Overview of volume per atom and band gap in crystals that contain potassium

We ran LDA calculations in VASP for 9 crystals that contain potassium, and the table shows the resulting volume per atom and band gap. Mean atomic masses are taken from the formulas and are not part of the calculated output.

| crystal | structure | volume per atom (Å³) | band gap (eV) | mean atomic mass (u) |
|---|---|---|---|---|
| KI | rock salt | 39.75 | 3.87 | 83 |
| KSrBr3 | cubic perovskite | 38.61 | 3.51 | 73 |
| K2Pd | P4/mmm | 33.85 | 0.00 | 62 |
| KBr | rock salt | 32.48 | 4.33 | 60 |
| KCl | rock salt | 28.15 | 5.11 | 37 |
| K2S | antifluorite | 31.08 | 2.32 | 37 |
| K3Na | Fm-3m | 55.03 | 0.00 | 35 |
| KF | rock salt | 17.27 | 6.35 | 29 |
| KF | zinc blende | 23.18 | 5.13 | 29 |

If you sort by volume per atom, K3Na comes out on top with 55.03 Å³, while KF (rock salt) sits at the bottom with 17.27 Å³. On the whole, volume per atom and band gap move in opposite directions here: a larger volume per atom usually comes with a smaller band gap. One exception is KI. Its volume per atom is larger than that of K2Pd (39.75 Å³ against 33.85 Å³), yet its band gap is larger (3.87 eV against 0.00 eV).